Crystals of two elements: volume per atom and density

We calculated volume per atom and density for 17 crystals of two elements. The method was vdW-DF-cx. The program was VASP 6.6.1. The results are listed below. The column of mean atomic mass comes from the chemical formula alone.

| crystal | structure | volume per atom (Å³) | mean atomic mass (u) | density (g/cm³) |
|---|---|---|---|---|
| LiN3 | C2/m | 10.70 | 12 | 1.90 |
| BN | P-6m2 | 8.72 | 12 | 2.36 |
| AlB2 | P6/mmm | 8.56 | 16 | 3.14 |
| MnAl2 | fluorite | 16.75 | 36 | 3.60 |
| Ge5Sn3 | P3m1 | 27.75 | 90 | 5.38 |
| GeSn | Imm2 | 29.23 | 96 | 5.43 |
| VN | WC type | 8.41 | 32 | 6.41 |
| LiAg2 | cubic Laves | 18.92 | 74 | 6.51 |
| SnO2 | Pbcn | 12.02 | 50 | 6.94 |
| NiGe | Pnma | 13.40 | 66 | 8.14 |
| RuGe2 | I4/mcm | 15.62 | 82 | 8.73 |
| ZrMo2 | cubic Laves | 17.86 | 94 | 8.77 |
| In2Rh | I4/mcm | 19.63 | 111 | 9.38 |
| RuSn2 | I4/mcm | 19.33 | 113 | 9.69 |
| In2Ir | I4/mcm | 19.77 | 141 | 11.81 |
| TaB2 | P6/mmm | 9.14 | 68 | 12.26 |
| WN | wurtzite | 11.64 | 99 | 14.11 |

A higher density tends to go with a higher mean atomic mass. TaB2 and GeSn run against this tendency. The density of TaB2 is higher, at 12.26 g/cm³ against 5.43 g/cm³. Yet its mean atomic mass is lower, at 68 u against 96 u.

The larger volume per atom of GeSn accounts for its lower density. That volume is 29.23 Å³. The value for TaB2 is 9.14 Å³. This more than offsets the heavier atoms of GeSn. The density ranges from 1.90 g/cm³ for LiN3 to 14.11 g/cm³ for WN.